## Survey of films that contain selenium with respect to minimum direct gap, ionisation energy and electron affinity

The following table contains 17 films that contain selenium. For each, the minimum direct gap, ionisation energy and electron affinity were computed with HSE06@PBE in GPAW 26.7.0. All calculations were performed on structures that had been relaxed beforehand with r2SCAN.

| crystal | crystal structure | film | minimum direct gap (eV) | ionisation energy (eV) | electron affinity (eV) |
|---|---|---|---|---|---|
| Pb6Te5Se(10-10) | P-3m1 | 3.9 Å | 0.91 | 4.79 | 3.884 |
| Pb2TeSe(110) | P4mm | 9.5 Å | 1.04 | 4.84 | 3.804 |
| RuSe2(001) | Pa-3 | 12.0 Å | 1.39 | 5.61 | 4.237 |
| Ge2TeSe(010) | Cm | 8.1 Å | 1.42 | 5.14 | 3.921 |
| GeSnSe2(110) | Cmc2_1 | 12.5 Å | 1.56 | 5.00 | 3.453 |
| CdPbSeS(10-10) | P6_3mc | 10.7 Å | 2.14 | 5.75 | 3.618 |
| ZnCd2Se2S(100) | I-4m2 | 10.5 Å | 2.25 | 6.29 | 4.044 |
| ZnCdSe2(11-20) | P3m1 | 8.2 Å | 2.61 | 6.44 | 3.833 |
| Cd2TeSe(100) | Pmn2_1 | 4.5 Å | 2.66 | 6.06 | 3.402 |
| MgCdSe2(11-20) | R3m | 10.8 Å | 2.67 | 6.48 | 3.810 |
| MgHgSe2(11-20) | R3m | 4.3 Å | 2.79 | 6.45 | 3.665 |
| Cd5Se2S3(010) | Cm | 4.2 Å | 2.88 | 6.49 | 3.610 |
| BaSe(110) | rock salt | 9.3 Å | 2.89 | 4.54 | 1.730 |
| Cs2SeBr6(111) | Fm-3m | 6.2 Å | 3.16 | 6.79 | 3.792 |
| BeSe(110) | zinc blende | 20.1 Å | 3.65 | 6.42 | 3.242 |
| CdSeO4(100) | Pmn2_1 | 13.1 Å | 4.24 | 9.24 | 5.259 |
| KSeCN(010) | Pbcm | 6.7 Å | 4.74 | 6.35 | 1.656 |

No crystal in the table exceeds the ionisation energy of CdSeO4(100), which is 9.24 eV, and none falls below that of BaSe(110), which is 4.54 eV. There is a general tendency for the minimum direct gap to be larger in crystals with a higher ionisation energy. One departure from the trend concerns CdPbSeS(10-10) and BaSe(110). With an ionisation energy of 5.75 eV, CdPbSeS(10-10) lies above BaSe(110) at 4.54 eV, but its minimum direct gap, 2.14 eV, is smaller than that of BaSe(110), 2.89 eV. Another exception is found for Cd5Se2S3(010) and KSeCN(010). Although Cd5Se2S3(010) has the higher ionisation energy, at 6.49 eV against 6.35 eV, its minimum direct gap of 2.88 eV is smaller than the 4.74 eV obtained for KSeCN(010). MgHgSe2(11-20) and KSeCN(010) have nearly the same ionisation energy (6.45 eV and 6.35 eV), yet their minimum direct gaps differ clearly, at 2.79 eV and 4.74 eV.